The table below lists the formation energy, volume per atom and net spin moment per atom of 6 crystals of space group P4/mmm. All values were calculated with LDA in Quantum ESPRESSO.

| crystal | formation energy (eV/atom) | volume per atom (Å³) | net moment per atom (μB) |
|---|---|---|---|
| CoAu6Si | 0.2006 | 15.6 | 0.00 |
| CoPd | 0.1041 | 12.3 | 1.10 |
| MnZn2Ni | -0.0418 | 11.5 | 0.64 |
| Sr2CrMoO6 | -2.8473 | 11.4 | 0.19 |
| CdNiF4 | -1.8430 | 11.0 | 0.00 |
| Mn2CrGaN | -0.4707 | 10.2 | 0.41 |

A higher formation energy usually goes together with a larger volume per atom in this table. The tendency does not hold for Mn2CrGaN and Sr2CrMoO6: Mn2CrGaN has the higher formation energy, -0.4707 eV/atom against -2.8473 eV/atom, but a smaller volume per atom, 10.2 Å³ against 11.4 Å³. The formation energy ranges from -2.8473 eV/atom for Sr2CrMoO6 to 0.2006 eV/atom for CoAu6Si.